## Minimum optical phonon frequency, Young's modulus, maximum zone-centre phonon frequency without LO shift and bulk modulus of crystals of space group Pmm2

Here we give the minimum optical phonon frequency, Young's modulus, maximum zone-centre phonon frequency without LO shift and bulk modulus for 9 crystals of space group Pmm2. These are calculated values, obtained with PET-OMat-S in UPET.

```
crystal       min. optical phonon at Γ (cm⁻¹)  Young's modulus (GPa)  max. phonon at Γ, no LO shift (cm⁻¹)  bulk modulus (GPa)
MnFeCoNi5                               151.7                  229.7                                 282.2                 174
Ta3V3Sb2                                 86.1                  182.9                                 249.7                 161
NiPd2Rh                                  98.8                  175.3                                 222.1                 176
MnFe2Pd8Pt                               68.3                  167.7                                 208.1                 152
Hf2Ti3W3Si8                              47.9                  136.5                                 410.5                 155
GaCu6Sb                                  65.1                   96.1                                 221.1                 105
In2Ni3Cu3Sb2                             30.8                   85.5                                 252.2                 101
CoAg2Au                                  61.2                   81.1                                 186.0                 112
AlTlAsP                                  58.8                   75.4                                 384.9                  57
```

MnFeCoNi5 has the highest minimum optical phonon frequency in the set, at 151.7 cm⁻¹, while the lowest minimum optical phonon frequency belongs to In2Ni3Cu3Sb2, at 30.8 cm⁻¹. Where the minimum optical phonon frequency is higher, the Young's modulus is usually higher too. CoAg2Au goes against the trend when set beside Hf2Ti3W3Si8. Its minimum optical phonon frequency is higher, 61.2 cm⁻¹ against 47.9 cm⁻¹, while its Young's modulus is lower, 81.1 GPa against 136.5 GPa.